The following table gives the calculated elastic constant C12, Debye temperature, formation energy and elastic constant C44 of 18 crystals of space group I-4m2. The calculations were carried out with PET-OMAD-S in UPET.

```
crystal       C12 (GPa)  elastic Debye temperature (K)  formation energy (eV/atom)  C44 (GPa)
GeSn3C2           61.16                            330                       0.665       62.9
Si2GeSnC2         64.96                            506                       0.400       94.0
Si4SnC5           34.06                            860                       0.004      176.7
In3P2N            39.22                            304                      -0.030       43.0
WMoC             139.75                            464                      -0.051      111.1
TiSi2C3           51.18                            700                      -0.115       54.4
Ga3Sb2As          20.72                            259                      -0.168       39.4
AlIn6As7          25.08                            243                      -0.224       34.7
AlGa2SbAs2        24.04                            295                      -0.265       43.9
AlIn2AsN2         95.39                            287                      -0.294       28.1
Al3Ga2In2As7      26.96                            293                      -0.319       40.6
MgHg2Te3          23.41                            116                      -0.356       11.5
AlGa2As2P         27.58                            345                      -0.373       48.3
Al2GaAs2P         29.33                            373                      -0.430       50.0
Al2InP3           36.42                            393                      -0.435       46.6
Cd5Se4S           33.34                            183                      -0.576       21.7
Mg2ZnTe3          21.06                            191                      -0.673       18.4
ScSnSe2I          40.78                            152                      -0.880        7.8
```

At one end of the range lies GeSn3C2, with a formation energy of 0.665 eV/atom, and at the other end lies ScSnSe2I, with a formation energy of -0.880 eV/atom. As a rule, though not without exceptions, the crystals with the higher elastic constants C44 are also those with the higher formation energies.

The tendency does not hold for Al2GaAs2P and Ga3Sb2As. Here Al2GaAs2P has the higher elastic constant C44 (50.0 GPa, against 39.4 GPa for Ga3Sb2As), but its formation energy, -0.430 eV/atom, is lower than the -0.168 eV/atom found for Ga3Sb2As. The mean formation energy is 0.181 eV/atom among the 5 crystals that contain carbon and -0.386 eV/atom among the remaining ones.